**Results for change in volume per atom and distance to the site's neighbours of point defects in crystals that contain zinc**

For 15 point defects in crystals that contain zinc, the change in volume per atom and distance to the site's neighbours were calculated with SevenNet-l3i5 using SevenNet 0.13.0, and the values are given below.

```
crystal,crystal structure,defect,change in volume (%),mean distance to neighbours (Å)
ZnPd6Pb,P4/mmm,"Ag-doped, cell of 32 atoms",-1.129,2.850
MgZn5O6,Cm,"Cu-doped, cell of 24 atoms",-0.262,2.019
Sc2ZnGeO6,R3,4.17% F,0.058,2.287
MgZn2O3,P3m1,5.56% N,0.170,1.999
ZnNi,P4/mmm,6.25% Fe,0.346,2.599
ZnSnP2,P-4m2,"Si-doped, cell of 32 atoms",0.475,2.504
Zn4CdTeS4,R3m,8.33% Ga,0.631,2.374
ZnS,wurtzite,"Se-doped, cell of 36 atoms",0.928,2.457
Mg2ZnSe2S,I-4m2,11.1% As,0.933,2.649
MgZnS2,P-4m2,"Br-doped, +1.5% biaxial strain in the (001) plane, cell of 32 atoms",1.546,2.687
ZnO,P4_2/mnm,"F-doped, cell of 32 atoms",1.717,2.244
ZnGeN2,R3m,14.3% Ag,1.809,2.163
MgZn7O8,P3m1,"P-doped, cell of 48 atoms",2.167,2.260
ZnGeCS,I2_12_12_1,"Sb-doped, cell of 32 atoms",2.348,2.564
MgZnO2,Pm,"Sn-doped, cell of 24 atoms",4.111,2.273
```

No consistent trend of the distance to the site's neighbours with the change in volume per atom could be identified in the table. The smallest change in volume per atom was calculated for Ag-doped ZnPd6Pb and the largest for Sn-doped MgZnO2, with values of -1.129 % and 4.111 % respectively.